# Calculated maximum shift of a host atom, defect formation energy and outward shift of the neighbours of point defects in crystals that contain germanium

This table gives calculated values of the maximum shift of a host atom, defect formation energy and outward shift of the neighbours for 13 point defects in crystals that contain germanium. The calculations used MACE-MPA-0 as implemented in MACE.

| crystal | crystal structure | defect | max. shift of a host atom (Å) | defect formation energy (eV) | mean outward shift of neighbours (Å) |
|---|---|---|---|---|---|
| ZrHfTiGeO8 | I-4 | O vacancy (next to 1 Ge), cell of 23 atoms | 0.3 | 4.0 | -0.30 |
| Si3GeO8 | P2/m | O vacancy (site 4 of 4), cell of 47 atoms | 0.2 | 6.2 | 0.18 |
| Si11Ge3 | R3m | Si vacancy (site 9 of 11), cell of 41 atoms | 2.0 | 2.1 | -0.57 |
| Si3Ge | P-4m2 | Ge-on-Si antisite (next to 4 Si), cell of 32 atoms | 0.0 | 0.1 | 0.03 |
| GeSnAsP | Cm | Sn-on-P antisite, cell of 36 atoms | 0.4 | 0.3 | 0.19 |
| GeSn3O8 | Pmmm | O vacancy (site 1 of 4), cell of 23 atoms | 0.2 | 4.3 | -0.03 |
| SiGe5N8 | F-43m | Ge vacancy (4-fold site), cell of 27 atoms | 0.1 | 6.0 | 0.11 |
| SiGe | zinc blende | Ge-on-Si antisite, cell of 32 atoms | 0.0 | -0.1 | 0.05 |
| SiGe4SnPb2 | Amm2 | Pb-on-Si antisite, cell of 32 atoms | 0.3 | 0.1 | 0.24 |
| Si3Ge3N8 | P-6 | Ge-on-Si antisite, cell of 28 atoms | 0.1 | 2.5 | 0.08 |
| Si5Ge2 | Cm | Ge vacancy (site 3 of 4), cell of 41 atoms | 2.1 | 2.4 | -0.62 |
| PdIrGe | P4/nmm | Pd vacancy, cell of 23 atoms | 0.3 | 0.6 | -0.18 |
| SiGeSnN4 | Imma | Sn vacancy, cell of 27 atoms | 0.5 | 5.1 | 0.22 |

In this table, the outward shift of the neighbours and the maximum shift of a host atom show no clear relation to each other. Of the crystals listed, 4 contain tin. Their mean outward shift of the neighbours is 0.15 Å, while that of the others is -0.14 Å. The largest outward shift of the neighbours in the table belongs to the Pb-on-Si antisite in SiGe4SnPb2 (0.24 Å), the smallest to the Ge vacancy in Si5Ge2 (-0.62 Å).

These are neutral defects, and the stated energies correspond to exchanging atoms with the pure elements.